Calculated surface energy and mean nearest-neighbour distance of films that contain oxygen

For 10 films that contain oxygen, surface energy and mean nearest-neighbour distance were calculated with SevenNet 0.13.0 at the SevenNet-0 level, and the results are collected below.

```
crystal        crystal structure    film  surface energy (J/m²)  mean nearest-neighbour distance (Å)
SiGeN2O(010)                  Cc   8.6 Å                   1.76                                 1.69
CsClO4(001)                F-43m   8.1 Å                   0.05                                 1.77
Al2O3(100)                  C2/m  22.7 Å                   0.59                                 1.80
AlInO3(001)                 C2/m  11.7 Å                   1.31                                 1.85
ZrTiO4(010)               P2_1/m   3.8 Å                   0.43                                 1.88
HfO2(001)                 P2_1/c  10.3 Å                   1.39                                 2.01
Mg2ZnO3(001)                Immm  13.6 Å                   1.98                                 2.08
Sr2CuO3(100)                Immm   3.6 Å                   0.73                                 2.10
RbLaO2(11-20)               R-3m   5.6 Å                   0.83                                 2.47
La2BiO2(101)              I4/mmm  11.6 Å                   0.48                                 2.50
```

The largest mean nearest-neighbour distance in the table belongs to La2BiO2(101), at 2.50 Å, and the smallest to SiGeN2O(010), at 1.69 Å. As far as this table goes, knowing the mean nearest-neighbour distance says little about the surface energy. Close in mean nearest-neighbour distance, at 2.08 Å and 2.10 Å, Mg2ZnO3(001) and Sr2CuO3(100) still lie well apart in surface energy, with 1.98 J/m² and 0.73 J/m².